**Crystals of space group P-6m2: density, density of states near the Fermi level and volume per atom**

For 12 crystals of space group P-6m2, the density, density of states near the Fermi level and volume per atom were calculated with PBE, using Quantum ESPRESSO, and are given in the following table. Mean atomic masses are included for reference. They are fixed by the formula and are not calculated quantities.

| crystal | density (g/cm³) | DOS within 0.2 eV of the Fermi level (states/eV per atom) | mean atomic mass (u) | volume per atom (Å³) |
|---|---|---|---|---|
| CdNi2Au2Ge | 12.375 | 0.626 | 116.06 | 15.57 |
| InPd2Sb | 8.985 | 0.540 | 112.36 | 20.76 |
| CoAg3 | 9.790 | 0.758 | 95.64 | 16.22 |
| TaSbS2 | 7.203 | 0.314 | 91.71 | 21.14 |
| InNi2Sb | 8.347 | 0.568 | 88.49 | 17.60 |
| Cu6PtRh | 11.072 | 0.594 | 84.91 | 12.73 |
| Mg2Zn2AgAu | 7.636 | 0.283 | 80.70 | 17.55 |
| TaNbPC | 7.970 | 0.515 | 79.21 | 16.50 |
| Co3Pd | 9.637 | 1.026 | 70.80 | 12.20 |
| Zr3NbN4 | 7.478 | 0.387 | 52.83 | 11.73 |
| Na6GeTe | 2.357 | 0.249 | 42.27 | 29.78 |
| YBe2BrN2 | 4.746 | 0.343 | 35.81 | 12.53 |

The density and the density of states near the Fermi level tend to rise together across the table. A counterexample is provided by CdNi2Au2Ge and Co3Pd. The density is 12.375 g/cm³ for CdNi2Au2Ge and 9.637 g/cm³ for Co3Pd, so that of CdNi2Au2Ge is higher. The density of states near the Fermi level is 0.626 states/eV per atom for CdNi2Au2Ge and 1.026 states/eV per atom for Co3Pd, so that of CdNi2Au2Ge is lower.